Calculated density of states near the Fermi level and work function for sheets that contain sulfur

For 8 sheets that contain sulfur, the table gives the density of states near the Fermi level and work function as calculated with LDA in GPAW 26.7.0. Structures were not relaxed with the method used here but earlier, with r2SCAN+D3(BJ).

```
crystal                   form  DOS within 0.2 eV of the Fermi level (states/eV per atom)  work function (eV)
NbS2                  3 layers                                                      0.920                6.46
TaWS4             single layer                                                      0.432                6.13
TaWMoS6           single layer                                                      0.312                6.03
TaNbPdS6              2 layers                                                      0.157                5.86
HfTiSe2S2         single layer                                                      0.146                5.76
TaS2       parallel, S over Ta                                                      0.537                5.34
HfTaTe2S2             2 layers                                                      0.516                4.90
ReWS4                 2 layers                                                      0.479                4.51
```

Looking at the work function column, the largest value belongs to NbS2 (6.46 eV) and the smallest to ReWS4 (4.51 eV). In this table, no clear link between the work function and the density of states near the Fermi level can be seen.